## Screening of silicon vacancies in crystals that contain silicon by maximum shift of a host atom, outward shift of the neighbours and defect formation energy

Using MACE with MACE-MPA-0, we computed the maximum shift of a host atom, outward shift of the neighbours and defect formation energy for a set of 8 silicon vacancies in crystals that contain silicon, listed in the table that follows.

<table>
<tr><th>crystal</th><th>crystal structure</th><th>defect</th><th>max. shift of a host atom (Å)</th><th>mean outward shift of neighbours (Å)</th><th>defect formation energy (eV)</th></tr>
<tr><td>Si3GeC2</td><td>C2</td><td>Si vacancy (next to 3 C and 1 Ge), cell of 35 atoms</td><td>1.788</td><td>−0.4</td><td>0.58</td></tr>
<tr><td>SiGe3Sn2</td><td>P3m1</td><td>Si vacancy (next to 4 Sn), cell of 35 atoms</td><td>0.579</td><td>−0.4</td><td>0.96</td></tr>
<tr><td>Si</td><td>Cmcm</td><td>Si vacancy (site 2 of 3), cell of 35 atoms</td><td>0.408</td><td>−0.3</td><td>2.64</td></tr>
<tr><td>Si5Ge</td><td>Cmc2_1</td><td>Si vacancy (site 5 of 5), cell of 35 atoms</td><td>0.194</td><td>−0.1</td><td>2.33</td></tr>
<tr><td>Nb10Si6C</td><td>P-31m</td><td>Si vacancy, cell of 33 atoms</td><td>0.108</td><td>0.0</td><td>3.18</td></tr>
<tr><td>Si5CN8</td><td>I-4</td><td>Si vacancy (site 2 of 2), cell of 55 atoms</td><td>0.119</td><td>0.0</td><td>8.45</td></tr>
<tr><td>Si5GeN8</td><td>R-3m</td><td>Si vacancy (4-fold site), cell of 27 atoms</td><td>0.188</td><td>0.1</td><td>7.98</td></tr>
<tr><td>HfSi2Ge2SnN8</td><td>P1</td><td>Si vacancy (site 2 of 2), cell of 27 atoms</td><td>0.600</td><td>0.4</td><td>7.89</td></tr>
</table>

Sorting the table by outward shift of the neighbours shows that the defect formation energy mostly increases along with it, in the sense that a larger outward shift of the neighbours tends to go with a higher defect formation energy. An exception to this trend shows up with the Si vacancy in HfSi2Ge2SnN8 and the Si vacancy in Si5CN8. Although the Si vacancy in HfSi2Ge2SnN8 has the larger outward shift of the neighbours of the two (0.4 Å against 0.0 Å), its defect formation energy is lower, at 7.89 eV against 8.45 eV. The defect formation energy spans from 0.58 eV for the Si vacancy in Si3GeC2 up to 8.45 eV for the Si vacancy in Si5CN8. Of all the crystals, 3 contain nitrogen. Their mean defect formation energy is 8.11 eV, against 1.94 eV for the remaining ones. We consider neutral defects only, with energies given for atoms exchanged with the pure elements.